Lattice parameter c and density of crystals of space group R-3c

The table gives lattice parameter c and density for 10 crystals of space group R-3c, calculated with r2SCAN in the unnamed code.

```
crystal   c (Å)  density (g/cm³)
LuBO3    16.155            6.892
ScBO3    15.301            3.439
In2O3    14.562            7.231
LaAuO3   13.443            9.174
LaFeO3   13.440            6.600
LaCuO3   13.184            7.266
LaAlO3   13.110            6.513
LaCoO3   12.972            7.415
LuAlO3   12.522            8.411
ScAlO3   12.453            4.230
```

- LuBO3 has the largest lattice parameter c in the table, 16.155 Å. The smallest belongs to ScAlO3, with 12.453 Å.
- No clear link between lattice parameter c and density appears here.
- Mean lattice parameter c: 12.695 Å for the 3 crystals that contain aluminium, 14.151 Å for the others.
- LuAlO3 and ScAlO3 match in lattice parameter c (12.522 Å against 12.453 Å) but not in density (8.411 g/cm³ against 4.230 g/cm³).